Here are calculated Debye temperature, mean nearest-neighbour distance and Poisson's ratio for 8 crystals of space group R3 that contain sulfur. The calculations were done with PET-MAD-S 1.6 in UPET.

| crystal | elastic Debye temperature (K) | mean nearest-neighbour distance (Å) | Poisson's ratio |
|---|---|---|---|
| Ag3SI | 142.24 | 2.6420 | 0.387 |
| Ag3SBr | 140.25 | 2.5841 | 0.393 |
| Ag3SCl | 139.62 | 2.5445 | 0.409 |
| Li3SI | 265.91 | 2.5156 | 0.265 |
| AlGaIn2S6 | 315.97 | 2.4198 | 0.349 |
| LuAl2GaS6 | 351.94 | 2.4083 | 0.334 |
| ScAlGa2S6 | 394.63 | 2.4033 | 0.331 |
| ScAl2GaS6 | 438.14 | 2.3957 | 0.317 |

The largest mean nearest-neighbour distance in the table belongs to Ag3SI (2.6420 Å), the smallest to ScAl2GaS6 (2.3957 Å). Where the Debye temperature is higher, the mean nearest-neighbour distance is usually smaller. One case against the trend: for Ag3SI the Debye temperature is 142.24 K and the mean nearest-neighbour distance is 2.6420 Å, for Ag3SCl the Debye temperature is 139.62 K and the mean nearest-neighbour distance is 2.5445 Å. The higher Debye temperature here comes with the larger mean nearest-neighbour distance. In the series Ag3SCl 2.5445 Å, Ag3SBr 2.5841 Å, Ag3SI 2.6420 Å, only one element changes, moving down its group, and the mean nearest-neighbour distance goes up every time.